## Elastic constant C33 and lattice parameter a for a set of crystals of space group I-4 that contain sulfur

The elastic constant C33 and lattice parameter a shown below were computed for 14 crystals of space group I-4 that contain sulfur using PET-OMat-S in UPET.

| crystal | C33 (GPa) | a (Å) |
|---|---|---|
| BeSO4 | 95 | 4.606 |
| Al4SeC2S | 157 | 5.133 |
| HfZnCu2S4 | 95 | 5.424 |
| ZrZnCu2S4 | 93 | 5.431 |
| Li2InBS4 | 61 | 5.543 |
| InTlCu2S4 | 77 | 5.635 |
| LiBePS4 | 50 | 5.643 |
| Ga2HgS4 | 55 | 5.652 |
| BeAg2SnS4 | 72 | 5.752 |
| MgZnCd2S4 | 74 | 5.758 |
| SiGeS4 | 38 | 5.768 |
| TlFeAg2S4 | 59 | 5.803 |
| AlTlAg2S4 | 64 | 5.866 |
| Na2BeSnS4 | 32 | 6.307 |

Of all entries, Al4SeC2S shows the highest elastic constant C33 and Na2BeSnS4 the lowest. A larger lattice parameter a generally goes along with a lower elastic constant C33 in this set. An example of an exception is provided by AlTlAg2S4 and LiBePS4. The lattice parameter a is larger for AlTlAg2S4 (5.866 Å) than for LiBePS4 (5.643 Å), but the elastic constant C33 is higher for AlTlAg2S4, at 64 GPa against 50 GPa.